Crystals that contain indium: band gap, density and volume per atom from calculation

This table reports the band gap, density and volume per atom of 6 crystals that contain indium, calculated with optPBE-vdW using VASP 6.6.1.

```
crystal              band gap (eV)  density (g/cm³)  volume per atom (Å³)
InNi2Au (P4/mmm)               0.0             11.8                15.078
KInO2 (R-3m)                   0.6              4.4                17.582
InAg2Au (P4/mmm)               0.0             11.4                19.282
ZnInPTe (R3m)                  0.2              5.0                28.300
GaIn3Te2S4 (Cm)                1.5              4.2                31.195
In3AgAs2Te2 (P-4m2)            0.0              5.4                32.695
```

In most cases, a higher density goes together with a smaller band gap. The lowest density is found for GaIn3Te2S4 (4.2 g/cm³), the highest density for InNi2Au (11.8 g/cm³).